**Calculated mean nearest-neighbour distance and density of crystals of two elements**

The table below gives the calculated mean nearest-neighbour distance and density of 9 crystals of two elements, obtained with PBE in CP2K 2026.2. The mean atomic mass column is derived from the formula and is not a result of the runs.

| crystal | mean atomic mass (u) | mean nearest-neighbour distance (Å) | density (g/cm³) |
|---|---|---|---|
| PdPt4 (C2/m) | 177.35 | 2.7853 | 18.9 |
| W2N (I4_1/amd) | 127.23 | 2.1109 | 17.5 |
| Pt2Bi (P4/nmm) | 199.71 | 2.8309 | 16.3 |
| Ni2Bi3 (P-3m1) | 148.87 | 2.7659 | 10.4 |
| Cd7Ge (P4/mmm) | 107.44 | 3.1716 | 7.8 |
| Ga3Te4 (Fd-3m) | 102.80 | 2.7724 | 5.7 |
| PdF2 (rutile) | 48.14 | 2.1357 | 5.6 |
| Al4Cu3 (C2/m) | 42.65 | 2.4732 | 4.7 |
| VAl (P4/mmm) | 38.96 | 2.6572 | 4.6 |

- On the whole, the density is higher where the mean atomic mass is higher.
- The tendency does not hold for Pt2Bi against PdPt4: the mean atomic mass is higher for Pt2Bi (199.71 u against 177.35 u), whereas its density is lower (16.3 g/cm³ against 18.9 g/cm³).
- Although its atoms are heavier, Pt2Bi is the less dense of the two. Its volume per atom is 20.31 Å³, against 15.62 Å³ for PdPt4.
- At the top end, PdPt4 reaches a density of 18.9 g/cm³, and at the bottom end VAl has 4.6 g/cm³.

With PBE, volumes are generally slightly larger than measured ones, so densities are slightly underestimated.